## Calculated density and formation energy for crystals of two elements

The table contains 8 crystals of two elements together with their density and formation energy, which were calculated with PBE+D3(BJ) in CP2K 2026.2.

```
crystal  structure  density (g/cm³)  formation energy (eV/atom)
Sn3N4       P6_3/m            5.768                      0.3784
CsNa3       P4/mmm            1.661                      0.0569
SiO2            P1            1.954                     -2.6940
SiGe9        I-4m2            4.925                      0.0159
LaBi2         Cmce            9.477                     -0.7574
Al3Cu       I4/mmm            4.132                     -0.0314
InAu          R-3m           11.786                     -0.1134
Al3Sb       I4/mmm            4.411                      0.2220
```

InAu had the highest density of all the crystals, 11.786 g/cm³, whereas the density of CsNa3 was the lowest, 1.661 g/cm³. No clear relation between density and formation energy could be seen in this table.